**Band gaps, crystals that contain silicon**

Band gaps were calculated for 13 crystals that contain silicon with vdW-DF2 in SIESTA and are collected below. Structures relaxed beforehand with PBE. The mean atomic mass needs no calculation and is given from the formula.

```
crystal               mean atomic mass (u)  band gap (eV)
SiO2 (P3_121)                         20.0          5.560
Mg3ZnSi2Sn2N8 (C2)                    34.0          2.128
MgZn3Si2Sn2N8 (C2)                    39.1          1.709
OsSi (P2_13)                         109.2          0.494
SiGe2 (I-4m2)                         57.8          0.433
SiGe (Pmma)                           50.4          0.240
FeSi (P2_13)                          42.0          0.186
ZrHf3Si4 (Pmm2)                       92.4          0.000
PdPtRu2Si2 (P-6m2)                    93.3          0.000
PdPtSi (P3m1)                        109.9          0.000
CoPdRu2Si2 (P-6m2)                    70.6          0.000
VRuSi (half-Heusler)                  60.0          0.000
PdIrRu2Si2 (P-6m2)                    92.8          0.000
```

In most rows a larger band gap goes with a lower mean atomic mass. Exception: OsSi has the larger band gap (0.494 eV vs 0.000 eV for VRuSi), but its mean atomic mass is higher (109.2 u vs 60.0 u). Not all of these crystals are necessarily makeable. This type of calculation does not decide that, and some exist only on paper.